Calculations with VASP at the r2SCAN level have now been completed for 13 crystals that contain tantalum, and the table gives their formation energy, density and mean nearest-neighbour distance. The mean atomic mass is not a calculated result but follows from the formula.

```
crystal     structure  mean atomic mass (u)  formation energy (eV/atom)  density (g/cm³)  mean nearest-neighbour distance (Å)
ZrTiTaAl5      P4/mmm                 56.87                      −0.401             5.65                               2.8224
TaW2Mo2          C2/m                148.11                      −0.075            15.18                               2.7345
Ti3TaNbRu5         Pm                 92.28                      −0.636            10.23                               2.6725
Ta2W2Si7Ge         Pm                 83.23                      −0.285             9.76                               2.6295
ZrTaV2Si4        Pmm2                 60.80                      −0.311             6.70                               2.5151
TaAlCo6         P-6m2                 70.19                      −0.067            10.00                               2.4832
Ba2TaBiO6      P4/mmm                 76.06                      −2.636             7.95                               2.2558
HfTa6C7          Immm                 96.30                      −0.800            14.15                               2.2357
ZrTa2MoC2        P3m1                 95.52                      −0.554            11.22                               2.1923
SrTa2SnO6      P4/mmm                 66.42                      −2.619             8.35                               2.1809
Ba3Ta2NiO9      P-3m1                 65.10                      −3.088             7.96                               2.1629
HfTa2NbO8        Pmmm                 63.44                      −3.054             8.78                               2.0317
Ta3RuO8           R-3                 64.33                      −2.433            10.13                               2.0221
```

Looking across the table, formation energy and mean nearest-neighbour distance tend to rise together, although the trend is not strict. Against this trend, TaAlCo6 has a higher formation energy than ZrTiTaAl5 (−0.067 eV/atom and −0.401 eV/atom), but its mean nearest-neighbour distance of 2.4832 Å is smaller than the 2.8224 Å of ZrTiTaAl5. One more exception appears for ZrTaV2Si4 and Ti3TaNbRu5. Even though ZrTaV2Si4 has the higher formation energy, −0.311 eV/atom versus −0.636 eV/atom for Ti3TaNbRu5, the mean nearest-neighbour distance of ZrTaV2Si4 is smaller, with 2.5151 Å versus 2.6725 Å. The largest mean nearest-neighbour distance in the table belongs to ZrTiTaAl5, at 2.8224 Å, and the smallest to Ta3RuO8, at 2.0221 Å.